Calculations with PET-MAD-S 1.6 in UPET 0.3.1 gave the density and lattice parameter a of 10 crystals of space group Pm-3n, which the table reports. Unlike the other columns, the mean atomic mass comes directly from the formula.

\begin{tabular}{lrrr}
\hline
crystal & density (g/cm³) & mean atomic mass (u) & a (Å) \\
\hline
Ta & 16.33 & 180.95 & 5.2805 \\
Ta3Sb & 15.10 & 166.15 & 5.2676 \\
Nb3Au & 11.08 & 118.92 & 5.2249 \\
Nb3Ir & 11.45 & 117.73 & 5.1508 \\
Zr3Sn & 7.26 & 98.10 & 5.6402 \\
Nb3Ge & 8.47 & 87.84 & 5.1638 \\
V3Ir & 10.67 & 86.26 & 4.7528 \\
Ti3Pd & 6.46 & 62.51 & 5.0473 \\
V & 6.24 & 50.94 & 4.7684 \\
MgO & 2.31 & 20.15 & 5.5776 \\
\hline
\end{tabular}

Across the table, the density mostly increases with the mean atomic mass. The tendency does not hold for Zr3Sn compared with V3Ir. Although the mean atomic mass of Zr3Sn is higher, at 98.10 u against 86.26 u, its density of 7.26 g/cm³ is lower than the 10.67 g/cm³ of V3Ir. The lower density of Zr3Sn comes from its larger volume per atom: 22.429 Å³, compared with 13.420 Å³ for V3Ir. This outweighs the heavier atoms of Zr3Sn. Ta shows the highest density in the table, 16.33 g/cm³. The lowest density, 2.31 g/cm³, belongs to MgO.